Arsenic-doped crystals: change in volume per atom, distance to the site's neighbours, substitution energy and maximum gap near the Fermi level

The following 10 arsenic-doped crystals were calculated with PBE, using the unnamed plane-wave code. For each crystal the table shows the change in volume per atom, distance to the site's neighbours, substitution energy and maximum gap near the Fermi level.

```
crystal	crystal structure	defect	change in volume (%)	mean distance to neighbours (Å)	substitution energy (eV)	max. gap near the Fermi level (eV)
AlGa2In2P5	I-4m2	As-doped, cell of 50 atoms	0.45	2.6099	0.15	1.00
GaAlP2	R3m	As-doped, cell of 28 atoms	0.93	2.4417	0.34	0.71
SiGe	P1	As-doped, cell of 48 atoms	0.40	2.4718	0.40	0.44
Si3Ge2	C2/m	As-doped, cell of 40 atoms	0.28	2.5029	0.47	0.51
Sb4Te4SeS	P1	As-doped, cell of 30 atoms	-3.45	2.7784	0.63	0.25
HgTe	P3_221	As-doped, cell of 24 atoms	-3.81	2.5743	0.90	0.41
Pb4SeS3	R-3m	As-doped, cell of 32 atoms	-0.25	2.9863	1.66	0.24
Cd2TeSe	R3m	As-doped, cell of 28 atoms	-0.40	2.6143	1.75	0.28
Ga5InN6	P3m1	As-doped, cell of 36 atoms	4.32	2.3237	2.14	0.58
ZnS	wurtzite	As-doped, cell of 36 atoms	0.84	2.4156	2.58	1.71
```

The maximum gap near the Fermi level and the change in volume per atom tend to go together in this table: a larger maximum gap near the Fermi level usually comes with a larger change in volume per atom. Compare As-doped HgTe with As-doped Pb4SeS3. Although As-doped HgTe has the larger maximum gap near the Fermi level (0.41 eV versus 0.24 eV), its change in volume per atom of -3.81 % is smaller than the -0.25 % of As-doped Pb4SeS3.

Likewise, As-doped AlGa2In2P5 has a larger maximum gap near the Fermi level than As-doped Ga5InN6 (1.00 eV and 0.58 eV), but its change in volume per atom is smaller than that of As-doped Ga5InN6: 0.45 % for As-doped AlGa2In2P5 compared with 4.32 % for As-doped Ga5InN6. The 3 crystals that contain tellurium have a mean change in volume per atom of -2.55 %, compared with 1.00 % for the others. For the defects, two points apply: they are neutral, and their energies are for atoms exchanged with the pure elements.